We have now calculated the volume per atom and density for 17 crystals that contain barium, using PET-OMat-S in UPET 0.3.1, and the results are collected in the table. The mean atomic mass needs no calculation, since the formula fixes it.

| crystal | structure | volume per atom (Å³) | density (g/cm³) | mean atomic mass (u) |
|---|---|---|---|---|
| BaSrGe | half-Heusler | 41.0 | 4.0 | 99.2 |
| BaPtBi | P2_13 | 33.2 | 9.0 | 180.5 |
| Ba3WS6 | Fm-3m | 29.6 | 4.4 | 78.8 |
| Ba3Mg2Hf3Sb10 | Amm2 | 28.2 | 7.3 | 123.0 |
| BaGaAg2 | R-3m | 27.3 | 6.4 | 105.7 |
| BaLaBiCl8 | C2 | 27.3 | 4.3 | 69.9 |
| KBaAl2Au2 | Cm | 26.9 | 6.4 | 104.1 |
| BaClF | P4/nmm | 24.3 | 4.4 | 63.9 |
| BaCoCuAs2 | I-4m2 | 20.8 | 6.5 | 81.9 |
| BaF2 | fluorite | 20.7 | 4.7 | 58.4 |
| Ba2LaTaO6 | Pmm2 | 18.7 | 6.1 | 69.1 |
| Ba2LaNbO6 | C2/m | 16.7 | 6.0 | 60.2 |
| Ba2YNbO6 | Fm-3m | 15.6 | 5.9 | 55.2 |
| BaY2PdO5 | Immm | 14.9 | 6.2 | 55.7 |
| Ba2ZrFeO6 | Fm-3m | 14.1 | 6.1 | 51.8 |
| Ba2ZrVO6 | P4/mmm | 14.0 | 6.1 | 51.3 |
| Ba2NbFeO6 | I4/mmm | 13.9 | 6.2 | 51.9 |

On the whole, the mean atomic mass follows the volume per atom upward, although some crystals may not fit the trend. Compare BaSrGe with Ba3Mg2Hf3Sb10. The volume per atom is larger for BaSrGe (41.0 Å³ against 28.2 Å³), but the mean atomic mass of BaSrGe is lower (99.2 u against 123.0 u). The same happens with Ba3WS6 and KBaAl2Au2. At 29.6 Å³, Ba3WS6 has the larger volume per atom (26.9 Å³ for KBaAl2Au2), and still its mean atomic mass of 78.8 u is lower than the 104.1 u found for KBaAl2Au2. For the 7 crystals that contain oxygen, the volume per atom comes to 15.4 Å³ on average, against 27.9 Å³ for the remaining ones.